Computed surface energy and mean nearest-neighbour distance for a set of films with (110) faces that contain cobalt

For 15 films with (110) faces that contain cobalt, the surface energy and mean nearest-neighbour distance were calculated with PET-OMat-S, using UPET, and are listed below.

| crystal | crystal structure | film | surface energy (J/m²) | mean nearest-neighbour distance (Å) |
|---|---|---|---|---|
| CoSi(110) | CsCl type | 5.9 Å | 0.8 | 2.3646 |
| ScCoTe(110) | half-Heusler | 6.4 Å | 1.1 | 2.5284 |
| CoN(110) | zinc blende | 7.5 Å | 1.1 | 1.7904 |
| CoAg(110) | P4/nmm | 7.7 Å | 1.2 | 2.4972 |
| CoPd(110) | Pmmm | 6.4 Å | 1.5 | 2.5042 |
| Fe2CoAu(110) | Pmmm | 6.5 Å | 1.5 | 2.4651 |
| Al2CoCu(110) | P4/mmm | 10.1 Å | 1.5 | 2.4630 |
| CoNiCuIr(110) | Pmm2 | 4.2 Å | 1.9 | 2.4974 |
| FeCo2Si(110) | Heusler | 6.0 Å | 1.9 | 2.3864 |
| CoNiPdPt(110) | P4mm | 7.5 Å | 2.0 | 2.5611 |
| Al2CoRu(110) | P4/mmm | 8.2 Å | 2.1 | 2.4939 |
| FeCo(110) | CsCl type | 7.9 Å | 2.3 | 2.4151 |
| FeCo2Ni2(110) | I4/mmm | 3.5 Å | 2.4 | 2.3643 |
| Fe5Co2Ni3(110) | P2/m | 8.5 Å | 2.5 | 2.4138 |
| Co(110) | fcc | 10.0 Å | 2.5 | 2.4102 |

The mean nearest-neighbour distance ranges from 1.7904 Å for CoN(110) to 2.5611 Å for CoNiPdPt(110). In this set, the surface energy does not follow the mean nearest-neighbour distance in any clear way.